Calculated density, volume per atom and band gap for crystals of space group I4_1/amd that contain vanadium

This table gathers calculated density, volume per atom and band gap for 11 crystals of space group I4_1/amd that contain vanadium. The calculations were done in Quantum ESPRESSO 7.5 with PBEsol.

| crystal | density (g/cm³) | volume per atom (Å³) | band gap (eV) |
|---|---|---|---|
| VW | 13.55 | 14.383 | 0.000 |
| VWSi4 | 7.41 | 12.971 | 0.000 |
| BiVO4 | 6.29 | 14.243 | 2.591 |
| V2N | 6.16 | 10.419 | 0.000 |
| V2H | 6.13 | 9.295 | 0.000 |
| TiV | 5.63 | 14.583 | 0.000 |
| YVSe4 | 4.71 | 26.768 | 0.222 |
| LaVO4 | 4.69 | 14.966 | 3.032 |
| YVO4 | 4.29 | 13.150 | 2.903 |
| ScVO4 | 3.81 | 11.613 | 2.603 |
| YVS4 | 3.19 | 23.256 | 0.530 |

The mean band gap is 2.782 eV for the 4 crystals that contain oxygen and 0.107 eV for those that do not. On the whole, the density goes down as the band gap goes up: where the band gap is larger, the density tends to be lower. Not every pair fits. BiVO4 has a band gap of 2.591 eV and TiV one of 0.000 eV, so the band gap of BiVO4 is larger, but the density of BiVO4 is higher: 6.29 g/cm³, compared with 5.63 g/cm³ for TiV.